The mean nearest-neighbour distance and density of crystals that contain oxygen

In the following table I have gathered the mean nearest-neighbour distance and density of 12 crystals that contain oxygen, which were obtained from SevenNet-0+D3(BJ) calculations carried out in SevenNet. Unlike the other columns, the mean atomic mass was not calculated but taken from the formula of each crystal.

```
crystal         structure  mean atomic mass (u)  mean nearest-neighbour distance (Å)  density (g/cm³)
Ba2SrZr2Nb2O12       R-3m                  48.6                                 2.17              5.5
PbTiO3               P4mm                  60.6                                 2.01              7.8
Sr2TaInO6            C2/m                  56.7                                 2.11              6.9
LiInO2             P4/nmm                  38.4                                 2.00              5.4
BaTl2O2              R-3m                 115.6                                 2.65              8.3
KScZr2O6             Amm2                  36.2                                 2.11              4.2
YGa2BiO6               R3                  53.3                                 2.03              7.5
Sb3S3O2            I4/mmm                  61.7                                 2.34              5.4
SiO2               P3_221                  20.0                                 1.62              2.6
NbInO4               Imm2                  45.3                                 1.94              3.6
Hf2TiSiO8              Pm                  46.7                                 1.92              7.2
LaYSc3BiO9             Cm                  47.7                                 2.15              6.0
```

Of all the crystals in the table, BaTl2O2 has the highest density at 8.3 g/cm³, while SiO2 has the lowest density at 2.6 g/cm³. In most cases, the crystals with a higher density are also the ones whose mean atomic mass is higher, so the two properties tend to rise together. When Hf2TiSiO8 and Sb3S3O2 are compared, the tendency is reversed: Hf2TiSiO8 has the higher density, 7.2 g/cm³ against 5.4 g/cm³, yet its mean atomic mass is lower, 46.7 u against 61.7 u. Density is the mean atomic mass divided by the volume per atom, so heavier atoms can be offset by a larger volume. This is what happens for Sb3S3O2: its volume per atom is 18.87 Å³, compared with 10.82 Å³ for Hf2TiSiO8, which makes it the less dense of the two even though its atoms are heavier.